### Density and volume per atom for a set of crystals that contain tellurium

For this exercise I calculated the density and volume per atom of 15 crystals that contain tellurium with PBE, running the unnamed code, and collected the results in the table below. The mean atomic mass in the table is not a result of the calculations. It follows from the formula alone.

```
crystal,structure,mean atomic mass (u),density (g/cm³),volume per atom (Å³)
Al4AsPTe3,P-6m2,66.29,4.117,26.735
GeAs2Te2S2,Imm2,77.40,4.684,27.441
MgCd4Te4S,Cm,101.64,5.026,33.584
Ge2TeS,P4/mmm,76.23,5.280,23.973
ZnCd3Te4,P-43m,114.13,5.502,34.442
MgHgTeSe,P3m1,107.87,5.617,31.891
W2TeO9,Imma,53.27,5.845,15.136
NaBiTe2,R-3m,121.79,6.008,33.664
MnSn3Te4,Pm-3m,115.18,6.175,30.975
Cd3TeS2,P-3m1,88.16,6.288,23.281
PbSb2Te4,I-4m2,137.30,6.420,35.514
GaCuTeSe,P4/mmm,84.96,6.719,20.997
SnPbTe2,P4/mmm,145.28,7.053,34.206
Pb4TeSeS2,P2/m,137.44,7.651,29.830
Pb4TeSeSO,P2/m,135.43,7.987,28.157
```

The density ranges from 4.117 g/cm³ for Al4AsPTe3 up to 7.987 g/cm³ for Pb4TeSeSO. On the whole, density rises with mean atomic mass in this table, though not in every case. Compare MgCd4Te4S with W2TeO9: with mean atomic mass values of 101.64 u and 53.27 u, the mean atomic mass of MgCd4Te4S is higher. Its density, however, is lower, at 5.026 g/cm³ against 5.845 g/cm³. The atoms in MgCd4Te4S are heavier than those in W2TeO9, yet MgCd4Te4S is less dense. The larger volume per atom accounts for this: 33.584 Å³ against 15.136 Å³, and density is simply mean atomic mass over volume per atom. Averaged over the 4 crystals that contain lead, the density is 7.278 g/cm³, against 5.569 g/cm³ for the rest. With mean atomic mass values of 137.30 u and 135.43 u, PbSb2Te4 and Pb4TeSeSO are hard to tell apart by mean atomic mass. Their density separates them clearly, 6.420 g/cm³ against 7.987 g/cm³.